Results for crystals of space group C2/c: lattice parameter b and mean nearest-neighbour distance

Scope: 6 crystals of space group C2/c. Quantities: lattice parameter b and mean nearest-neighbour distance. Method: RPBE, run in SIESTA.

```json
[
  {"crystal": "HfTi2N3", "b (Å)": 9.3400, "mean nearest-neighbour distance (Å)": 2.1690},
  {"crystal": "ZnP2O6", "b (Å)": 9.3342, "mean nearest-neighbour distance (Å)": 1.6032},
  {"crystal": "SiSn", "b (Å)": 8.6685, "mean nearest-neighbour distance (Å)": 2.5313},
  {"crystal": "SiGe", "b (Å)": 8.0290, "mean nearest-neighbour distance (Å)": 2.4238},
  {"crystal": "SiC", "b (Å)": 6.4904, "mean nearest-neighbour distance (Å)": 1.7983},
  {"crystal": "Mg3ZnO4", "b (Å)": 6.1284, "mean nearest-neighbour distance (Å)": 2.1568}
]
```

Sorting by lattice parameter b gives no clear ordering of the mean nearest-neighbour distance.